### Computed in-plane Young's modulus, mean nearest-neighbour distance, ionisation energy and electron affinity for a set of single layers

Here the calculated in-plane Young's modulus, mean nearest-neighbour distance, ionisation energy and electron affinity are shown for 7 single layers. The values come from PBEsol calculations carried out in GPAW.

```
crystal    in-plane Young's modulus (N/m)  mean nearest-neighbour distance (Å)  ionisation energy (eV)  electron affinity (eV)
Ge3SnC4                             128.9                                 1.89                     4.8                   2.758
Si5C3                               123.9                                 1.86                     4.9                   3.617
GeSnPBr                              64.2                                 2.57                     5.2                   4.417
SbAsTe2Se                            59.4                                 2.83                     4.9                   4.183
GeSe2                                51.1                                 2.55                     5.9                   5.856
PbBrF                                48.8                                 2.73                     7.0                   4.135
LiSbBr4                              19.2                                 2.76                     6.6                   4.570
```

The mean nearest-neighbour distance mostly runs against the in-plane Young's modulus, so that a higher in-plane Young's modulus tends to come with a smaller mean nearest-neighbour distance. This does not hold for SbAsTe2Se and PbBrF. Although SbAsTe2Se has the higher in-plane Young's modulus of the two (59.4 N/m against 48.8 N/m), its mean nearest-neighbour distance is larger, at 2.83 Å against 2.73 Å. Of the crystals in the table, SbAsTe2Se has the largest mean nearest-neighbour distance, at 2.83 Å, and Si5C3 has the smallest, at 1.86 Å.